This data set contains 13 crystals that contain manganese. For each, Quantum ESPRESSO with LDA provides the calculated degree of spin polarisation near the Fermi level, density of states near the Fermi level and maximum atomic spin moment. The calculations start from structures already relaxed with PBE.

\begin{tabular}{lrrr}
\hline
crystal & degree of spin polarisation (\%) & DOS within 0.2 eV of the Fermi level (states/eV per atom) & max. spin moment of an atom (μB) \\
\hline
MnMoP2 (P-3m1) & 2.9 & 0.52 & 1.5 \\
MnCoB2 (Amm2) & 11.7 & 0.86 & 1.1 \\
Mn2Pd (P-3m1) & 16.6 & 1.39 & 3.3 \\
Mn2AlB2 (Cmmm) & 18.3 & 0.62 & 0.3 \\
MnSi (P2\_13) & 22.5 & 0.85 & 0.8 \\
MnWB8 (P2/m) & 23.0 & 0.18 & 0.5 \\
Mn6AlSi (Pm-3) & 23.4 & 1.50 & 0.3 \\
LaMnO3 (cubic perovskite) & 26.9 & 0.24 & 2.8 \\
MnNi4 (I4/mmm) & 29.7 & 1.81 & 2.5 \\
MnCuS2 (R-3m) & 48.8 & 0.38 & 3.7 \\
MnFeCoPt (P4mm) & 52.5 & 0.76 & 3.3 \\
MnFeCo2 (P4/mmm) & 54.7 & 0.65 & 2.9 \\
MnCuSe2 (R-3m) & 71.3 & 0.30 & 3.8 \\
\hline
\end{tabular}

The density of states near the Fermi level and the degree of spin polarisation near the Fermi level show no clear relation in this table.